The following table collects calculated band gap and electron affinity for 8 films with (100) faces. We obtain them with HSE06 in VASP. A relaxation with PBEsol precedes these calculations and supplies the structures.

| crystal | crystal structure | film | band gap (eV) | electron affinity (eV) |
|---|---|---|---|---|
| Al4BSb5(100) | Imm2 | 8.4 Å | 1.051 | 4.21 |
| Sc2GeTe4(100) | I-4m2 | 11.7 Å | 1.074 | 3.98 |
| AlGa4As4P(100) | I-4m2 | 8.0 Å | 1.724 | 3.81 |
| Ta2FeO6(100) | P4_2/mnm | 9.6 Å | 1.932 | 4.65 |
| BaAl2Te4(100) | I422 | 4.2 Å | 2.917 | 2.89 |
| HfTiO4(100) | Pmma | 3.9 Å | 4.396 | 3.78 |
| ZrTiO4(100) | I-4m2 | 3.9 Å | 5.354 | 2.89 |
| ZrO2(100) | P4_2/mnm | 9.7 Å | 5.691 | 2.96 |

When we move to crystals whose band gap is larger, the electron affinity mostly becomes smaller. Compare Ta2FeO6(100) with Sc2GeTe4(100): the band gap is 1.932 eV for Ta2FeO6(100) and 1.074 eV for Sc2GeTe4(100), while the electron affinity is 4.65 eV and 3.98 eV. So the crystal with the larger band gap here has the larger electron affinity.